For 12 crystals of space group R3c, we calculated the elastic constant C44, density, elastic constant C13 and longitudinal speed of sound with MACE-MPA-0, using MACE, and gathered the results in the table.

```
crystal   C44 (GPa)  density (g/cm³)  C13 (GPa)  longitudinal speed of sound (km/s)
CdSnO3         66.5            7.218         97                               5.722
LiTaO3         86.7            7.210         73                               5.635
GaInO3         64.4            6.757         95                               6.180
CuSnO3         32.4            6.636        123                               5.722
AlBiSe3        12.1            6.120         28                               3.193
CrGaO3         81.5            5.550        134                               7.591
AlInSe3        16.8            5.381         38                               4.082
ZnSiO3        110.1            5.381        107                               8.535
AlGaSe3        14.1            5.131         34                               4.204
AlFeO3         81.2            4.499        104                               8.249
InBiC3N6       19.3            4.194         58                               4.575
ScAlO3        101.5            3.975         92                               8.927
```

ZnSiO3 has the highest elastic constant C44 in the table, at 110.1 GPa, and AlBiSe3 the lowest, at 12.1 GPa. There is a clear tendency here for a higher longitudinal speed of sound to come with a higher elastic constant C44. Not every crystal fits. GaInO3 has a longitudinal speed of sound of 6.180 km/s and LiTaO3 one of 5.635 km/s, so the longitudinal speed of sound of GaInO3 is higher. Yet the elastic constant C44 of GaInO3 is lower: 64.4 GPa against 86.7 GPa. Split the table in two. The 8 crystals that contain oxygen average 78.0 GPa in elastic constant C44, the others 15.6 GPa. With 5.635 km/s and 5.722 km/s, LiTaO3 and CuSnO3 are almost twins in longitudinal speed of sound. Their elastic constant C44 is another matter: 86.7 GPa for LiTaO3, 32.4 GPa for CuSnO3.